## Computed formation energy and band gap across a set of crystals of space group P1

Listed here are 11 crystals of space group P1 together with their formation energy and band gap, which were obtained from PBEsol calculations in CP2K.

| crystal | formation energy (eV/atom) | band gap (eV) |
|---|---|---|
| LaYTa2O8 | −3.27 | 2.837 |
| ScAlGa2In4O12 | −2.00 | 1.490 |
| SiGe2SnO8 | −1.73 | 3.130 |
| TiSi2GeN4O2 | −1.44 | 2.525 |
| BiSbAsPO10 | −1.20 | 1.083 |
| HfSi2Ge2SnN8 | −0.54 | 1.569 |
| Pd5Pt3Se8 | −0.23 | 0.000 |
| Pd3Pt5Se8 | −0.21 | 0.000 |
| Cd2SiGeAsP3 | −0.14 | 0.882 |
| MnIrB2P2 | −0.11 | 0.000 |
| Al2In4B2Sb3As5 | 0.07 | 0.000 |

Splitting the table into the 5 crystals that contain oxygen and the rest gives mean values of band gap of 2.213 eV and 0.408 eV, respectively. In most cases, a higher formation energy goes together with a smaller band gap. An exception is TiSi2GeN4O2: its formation energy (−1.44 eV/atom) is higher than that of ScAlGa2In4O12 (−2.00 eV/atom), yet its band gap, 2.525 eV, is larger than that of ScAlGa2In4O12 (1.490 eV).